Defect formation energy and maximum shift of a host atom of point defects in crystals that contain niobium

For 7 point defects in crystals that contain niobium, the defect formation energy and maximum shift of a host atom were obtained from PBEsol calculations carried out with the unnamed plane-wave code, and the results are collected in the following table.

| crystal | crystal structure | defect | defect formation energy (eV) | max. shift of a host atom (Å) |
|---|---|---|---|---|
| Ta6NbCu2Ru5 | Pm | Ru-on-Cu antisite (13-fold site), cell of 28 atoms | -0.918 | 0.1 |
| HfNb3O8 | R-3m | Nb vacancy (site 2 of 2), cell of 35 atoms | 0.527 | 0.2 |
| NbAlO4 | Pbcn | Nb-on-Al antisite, cell of 48 atoms | 2.770 | 0.2 |
| Nb2CO | Imm2 | Nb vacancy (next to 4 C and 2 O), cell of 35 atoms | 4.052 | 0.1 |
| NbNiGe2 | P4/nmm | Nb interstitial, cell of 33 atoms | 4.366 | 0.6 |
| Ba3MgTaNbO9 | P3m1 | Nb interstitial, cell of 31 atoms | 6.661 | 0.7 |
| K2NbSbO6 | Pmm2 | K-on-Sb antisite, cell of 40 atoms | 7.684 | 1.5 |

As a rule, those crystals whose defect formation energy is higher also have a maximum shift of a host atom that is larger. Not every pair follows the trend. The Nb vacancy in Nb2CO, whose defect formation energy is higher than that of the Nb vacancy in HfNb3O8 (4.052 eV versus 0.527 eV), has a maximum shift of a host atom of 0.1 Å, which is smaller than the 0.2 Å found for the Nb vacancy in HfNb3O8.